## Calculated degree of spin polarisation near the Fermi level, net spin moment per atom and volume per atom of crystals that contain rhenium

Listed below are the degree of spin polarisation near the Fermi level, net spin moment per atom and volume per atom of 13 crystals that contain rhenium. All values were calculated at the PBE+D3(BJ) level, with VASP used throughout.

| crystal | degree of spin polarisation (%) | net moment per atom (μB) | volume per atom (Å³) |
|---|---|---|---|
| Re2Te3Se (P3m1) | 22 | 0.182 | 23.147 |
| ReSnTe2S2 (P-6m2) | 11 | 0.058 | 22.811 |
| NbReTe2Se2 (P3m1) | 4 | 0.018 | 22.337 |
| VReTeSe3 (P3m1) | 17 | 0.168 | 20.583 |
| TaReSe4 (P-6m2) | 10 | 0.060 | 20.313 |
| TaReSe3S (P3m1) | 6 | 0.037 | 19.777 |
| TiReSe3S (P3m1) | 10 | 0.047 | 19.672 |
| NbReSe3S (P3m1) | 7 | 0.030 | 19.616 |
| ReMoSe3S (P3m1) | 6 | 0.030 | 18.915 |
| VReTeS3 (P3m1) | 28 | 0.113 | 18.771 |
| PtReSeS3 (P3m1) | 4 | 0.031 | 18.154 |
| NbReS4 (P-6m2) | 10 | 0.036 | 17.775 |
| ReMo2S6 (P3m1) | 19 | 0.056 | 17.143 |

Crystals with a higher degree of spin polarisation near the Fermi level tend to have a larger net spin moment per atom as well. ReMo2S6 goes against this: its degree of spin polarisation near the Fermi level is higher than that of TaReSe4 (19 % against 10 %), yet its net spin moment per atom is smaller (0.056 μB against 0.060 μB). The net spin moment per atom ranges from 0.018 μB for NbReTe2Se2 to 0.182 μB for Re2Te3Se.